I have now computed elastic constant C12 and volume per atom for 8 crystals that contain sulfur with PET-MAD-S 1.6, running UPET 0.3.1, and the results are collected in the following table.

| crystal | structure | C12 (GPa) | volume per atom (Å³) |
|---|---|---|---|
| ScAl2GaS6 | R3 | 72.7 | 18.50 |
| GaCu2BS4 | I-4 | 71.2 | 16.26 |
| Au2S | Pn-3m | 67.4 | 24.81 |
| CuS | zinc blende | 84.1 | 17.23 |
| MgS | rock salt | 46.2 | 17.65 |
| Mg6TeSeS4 | P3m1 | 41.7 | 24.90 |
| Ga2CuAsS2 | I-4m2 | 29.0 | 20.10 |
| Sn4Te3SeS4 | R3m | 30.6 | 28.19 |

I find the highest elastic constant C12 for CuS, at 84.1 GPa, and the lowest elastic constant C12 for Ga2CuAsS2, at 29.0 GPa. On the whole, a smaller volume per atom is mostly found in the crystals whose elastic constant C12 is higher. The trend fails for Mg6TeSeS4 and Ga2CuAsS2. Mg6TeSeS4 leads in elastic constant C12, 41.7 GPa to 29.0 GPa, and yet its volume per atom of 24.90 Å³ is larger than the 20.10 Å³ of Ga2CuAsS2.